Elastic constant C11, formation energy and elastic constant C13 for a set of crystals that contain niobium

The values in the table below are the elastic constant C11, formation energy and elastic constant C13 of 11 crystals that contain niobium, calculated with MACE-MPA-0 using MACE. Unlike the other columns, the mean atomic mass was not calculated but simply taken from the formula.

| crystal | structure | mean atomic mass (u) | C11 (GPa) | formation energy (eV/atom) | C13 (GPa) |
|---|---|---|---|---|---|
| Na2TaNbS6 | R3 | 51.22 | 77 | -0.89 | 32.6 |
| TiNbSe4 | P-4m2 | 76.11 | 93 | -0.58 | 49.2 |
| NbMnN | I-4m2 | 53.95 | 319 | -0.49 | 61.6 |
| Nb5P6 | P6_3/mcm | 59.12 | 217 | -0.65 | 84.6 |
| Ti3Nb2N5 | I4/mmm | 39.94 | 448 | -1.45 | 120.1 |
| NbRuN2 | P3m1 | 55.50 | 249 | -0.26 | 126.4 |
| Nb3Au4 | I4/mmm | 152.37 | 178 | -0.07 | 146.8 |
| TiNbO4 | P-42_1m | 34.13 | 251 | -2.88 | 154.0 |
| Ti4NbRu5 | P4/m | 78.97 | 334 | -0.65 | 158.3 |
| Zr5NbN6 | P-3m1 | 52.76 | 403 | -1.62 | 198.0 |
| Nb3CN2 | P-3m1 | 53.12 | 449 | -0.81 | 286.6 |

Nb3CN2 comes out with the highest elastic constant C11 in the table (449 GPa), and Na2TaNbS6 with the lowest elastic constant C11 (77 GPa). The elastic constant C11 and the elastic constant C13 broadly go together here, so that a higher elastic constant C11 usually comes with a higher elastic constant C13. An example that does not follow the pattern is NbMnN, whose elastic constant C11 of 319 GPa exceeds the 178 GPa of Nb3Au4, while the elastic constant C13 of NbMnN (61.6 GPa) is lower than that of Nb3Au4 (146.8 GPa). With an elastic constant C11 of 448 GPa, Ti3Nb2N5 is almost level with Nb3CN2 at 449 GPa, but the elastic constant C13 is 120.1 GPa for Ti3Nb2N5 and 286.6 GPa for Nb3CN2. Averaged over the 5 crystals that contain nitrogen, the elastic constant C11 is 374 GPa, compared with 192 GPa for the rest.